Results for point defects in crystals that contain yttrium: maximum atomic spin moment and change in volume per atom

My calculations with PBE in VASP gave the maximum atomic spin moment and change in volume per atom of the 11 point defects in crystals that contain yttrium shown in the table.

```
crystal,crystal structure,defect,max. spin moment of an atom (μB),change in volume (%)
YAgO2,P6_3/mmc,"Mg-doped, +1.2% biaxial strain in the (0001) plane, cell of 32 atoms",0.052,-0.131
LuY2ScO6,R3,"Ca-doped, cell of 40 atoms",0.062,0.237
Y2Hf2O7,Fd-3m,"Bi-doped, cell of 44 atoms",0.174,2.289
Y2Sc2AlN5,Cm,16.7% Pb,0.187,2.286
YHSe,P-6m2,"Bi-doped, cell of 24 atoms",0.279,3.163
LaYO3,Cm,11.1% N,0.485,1.337
Cs2NaYF6,Fm-3m,16.7% S,0.528,12.918
LaYTa2O8,P2,6.25% Cl,0.553,6.752
Y2O3,R-3c,"Ti-doped, cell of 30 atoms",0.776,-2.584
YCo4Si,P-6m2,16.7% Bi,1.454,2.961
YFe3B4O12,R32,8.33% N,4.066,-0.899
```

At the top of the range for maximum atomic spin moment is YFe3B4O12 with 8.33% N with 4.066 μB, and at the bottom is Mg-doped YAgO2 with 0.052 μB. I could not find any clear relation between the maximum atomic spin moment and the change in volume per atom in this table.